Please find below the outward shift of the neighbours and maximum shift of a host atom of 9 cadmium vacancies in crystals that contain sulfur, which I calculated with PBE in VASP.

```
crystal      crystal structure                                               defect  mean outward shift of neighbours (Å)  max. shift of a host atom (Å)
Zn2Cd4Se3S3               P3m1           Cd vacancy (site 4 of 4), cell of 35 atoms                                 -0.07                           0.13
Cd3TeSeS                  Imm2  Cd vacancy (next to 2 S and 2 Se), cell of 29 atoms                                 -0.08                           0.20
MgZn2Cd3S6                  Cm           Cd vacancy (site 3 of 3), cell of 23 atoms                                 -0.04                           0.15
CdZnS2                     R3m                         Cd vacancy, cell of 27 atoms                                 -0.16                           0.24
MgCd3SeS3                  R3m  Cd vacancy (next to 1 S and 3 Se), cell of 31 atoms                                 -0.15                           0.21
Zn3Cd2SeS4                 R3m           Cd vacancy (site 2 of 2), cell of 29 atoms                                 -0.17                           0.19
Cd6TeSe2S3                P3m1           Cd vacancy (site 1 of 6), cell of 35 atoms                                 -0.02                           0.27
Cd6Se5S                   P3m1           Cd vacancy (site 5 of 6), cell of 35 atoms                                 -0.12                           0.15
Zn2CdS3                     R3           Cd vacancy (site 2 of 2), cell of 23 atoms                                 -0.12                           0.13
```

As far as this table shows, the outward shift of the neighbours gives no clear indication of the maximum shift of a host atom. The outward shift of the neighbours is largest for the Cd vacancy in Cd6TeSe2S3 and smallest for the Cd vacancy in Zn3Cd2SeS4, at -0.02 Å and -0.17 Å.